### Table of minimum direct gap and ionisation energy for sheets that contain tin

We consider 12 sheets that contain tin. For each of them, minimum direct gap and ionisation energy were calculated with r2SCAN, using VASP 6.6.1. The crystal structures were relaxed beforehand with PBE.

```
crystal     minimum direct gap (eV)  ionisation energy (eV)
TiSnF8                        4.274                  11.258
SiSnF8                        5.084                  11.198
SnPbF8                        2.932                  10.863
MgSnBr6                       2.502                   7.697
SnPbCl4                       3.256                   7.042
Zr2SnS6                       1.434                   6.988
HfSnSeS3                      0.533                   6.772
ZrTiSnS6                      1.250                   6.769
SnBrN                         1.798                   6.575
GeSnI4                        2.579                   6.014
Sn2BrN                        0.939                   5.545
GeSnSb4Te8                    0.890                   4.866
```

The minimum direct gap and the ionisation energy go roughly hand in hand here. A larger minimum direct gap generally comes with a higher ionisation energy. GeSnI4 and Zr2SnS6 run against this tendency. Although GeSnI4 has the larger minimum direct gap (2.579 eV, compared with 1.434 eV for Zr2SnS6), its ionisation energy of 6.014 eV is lower than the 6.988 eV of Zr2SnS6. Next, compare SnBrN with HfSnSeS3. This comparison also goes against the tendency. The minimum direct gap is 1.798 eV for SnBrN and 0.533 eV for HfSnSeS3, so the minimum direct gap of SnBrN is larger. The ionisation energy is 6.575 eV for SnBrN and 6.772 eV for HfSnSeS3. Thus the ionisation energy of SnBrN is lower than that of HfSnSeS3.